The entries of the following table give the maximum shift of a host atom, density of states near the Fermi level and defect formation energy of 14 point defects in crystals that contain yttrium, as computed with PBE in the unnamed code.

| crystal | crystal structure | defect | max. shift of a host atom (Å) | DOS within 0.4 eV of the Fermi level (states/eV per atom) | defect formation energy (eV) |
|---|---|---|---|---|---|
| Ba2YCu3O8 | P4/mmm | O vacancy (site 3 of 3), cell of 27 atoms | 0.178 | 0.40 | -0.2 |
| GdYSb2 | R-3m | Gd-on-Y antisite, cell of 28 atoms | 0.013 | 0.36 | 0.0 |
| LaYNi2C4 | Pmm2 | La-on-Y antisite, cell of 32 atoms | 0.139 | 0.37 | 0.3 |
| YNi2Ge2 | I4/mmm | H interstitial, cell of 26 atoms | 0.165 | 0.59 | 0.3 |
| Y2InTl5 | I4/mmm | In vacancy, cell of 31 atoms | 0.117 | 0.54 | 0.7 |
| Y3Ti3Al2C2 | P4mm | Ti interstitial, cell of 31 atoms | 1.091 | 0.79 | 1.0 |
| Y2Ga8Co | P4/mmm | Ga vacancy (site 3 of 3), cell of 32 atoms | 0.076 | 0.38 | 1.1 |
| YNbBe2Si2 | P-3m1 | Be-on-Si antisite, cell of 24 atoms | 0.070 | 0.29 | 1.1 |
| Y3ScCu4 | Im-3m | Sc vacancy, cell of 31 atoms | 0.269 | 0.77 | 1.8 |
| Y2AlSi2 | Immm | Si vacancy, cell of 34 atoms | 0.048 | 0.46 | 1.9 |
| LaY | R3m | La vacancy (site 2 of 3), cell of 23 atoms | 0.057 | 1.64 | 1.9 |
| YMgBiSb | P4/nmm | Sb vacancy, cell of 31 atoms | 0.286 | 0.51 | 2.2 |
| YTiSi | P4/nmm | Ti vacancy, cell of 23 atoms | 0.129 | 1.14 | 2.6 |
| Y2BiO2 | I4/mmm | Y vacancy, cell of 24 atoms | 0.283 | 0.26 | 6.8 |

The density of states near the Fermi level and the defect formation energy do not appear to be related in any consistent way for these crystals. Among all entries, the highest density of states near the Fermi level is found for the La vacancy in LaY and the lowest density of states near the Fermi level for the Y vacancy in Y2BiO2, with values of 1.64 states/eV per atom and 0.26 states/eV per atom respectively.

All defects considered here are neutral. Their energies are given for atoms exchanged with the pure elements.